Calculations with PBEsol, carried out in VASP 6.6.1, yielded the degree of spin polarisation near the Fermi level, density of states near the Fermi level and maximum atomic spin moment of the 7 crystals that contain selenium shown in the table. The mean atomic mass follows from the composition and is therefore not a calculated result.

| crystal | structure | degree of spin polarisation (%) | mean atomic mass (u) | DOS within 0.2 eV of the Fermi level (states/eV per atom) | max. spin moment of an atom (μB) |
|---|---|---|---|---|---|
| Mn3Se2 | P4mm | 30 | 64.6 | 0.75 | 2.5 |
| V3Se4 | C2/m | 11 | 67.0 | 0.54 | 1.7 |
| CoCu2SnSe4 | I-42m | 38 | 77.6 | 0.52 | 1.8 |
| Co3Sn2Se2 | R-3m | 30 | 81.7 | 0.55 | 0.3 |
| Ti2FeTe3Se | Cm | 21 | 87.6 | 0.86 | 1.9 |
| CrCdTeSe | R3m | 100 | 92.7 | 0.50 | 3.6 |
| ErTlSe2 | R-3m | 75 | 132.4 | 0.95 | 2.7 |

The density of states near the Fermi level ranges from 0.50 states/eV per atom for CrCdTeSe to 0.95 states/eV per atom for ErTlSe2. Within this set, the degree of spin polarisation near the Fermi level gives no clear indication of the density of states near the Fermi level.

It cannot be concluded from these calculations that all of the crystals can be made. Some exist only on paper.